What follows is a table of 7 crystals that contain sulfur together with their band gaps. The values are not measured but calculated, using mBJ as implemented in VASP. It should be said that the structures were not relaxed in these calculations but had been relaxed beforehand with PBEsol. The mean atomic mass in the table is not a result of the calculations but follows directly from the chemical formula.

```
crystal	structure	band gap (eV)	mean atomic mass (u)
Rb2Se2SN2O3	Pm	1.8	44
Mg4TeSeS2	P3m1	2.7	46
LiAuS2	Pnnm	1.3	67
CuAgS	Cmcm	0.6	68
Cd4HgS5	P3m1	1.6	81
Cd2TeS	P3m1	1.3	96
Hg4TeSeS2	Pm	0.0	134
```

Comparing the mean atomic mass with the band gap, one finds that a higher mean atomic mass goes with a smaller band gap in most of the table. A departure from this tendency is seen for Cd4HgS5 and LiAuS2. Of the two, Cd4HgS5 has the higher mean atomic mass, 81 u compared with 67 u, whereas its band gap, 1.6 eV, is larger than the 1.3 eV of LiAuS2. Of the crystals listed, Mg4TeSeS2 has the largest band gap, 2.7 eV, and Hg4TeSeS2 the smallest, at 0.0 eV.

It should be kept in mind that such calculations say nothing about whether every one of these crystals can be made. Some exist only on paper.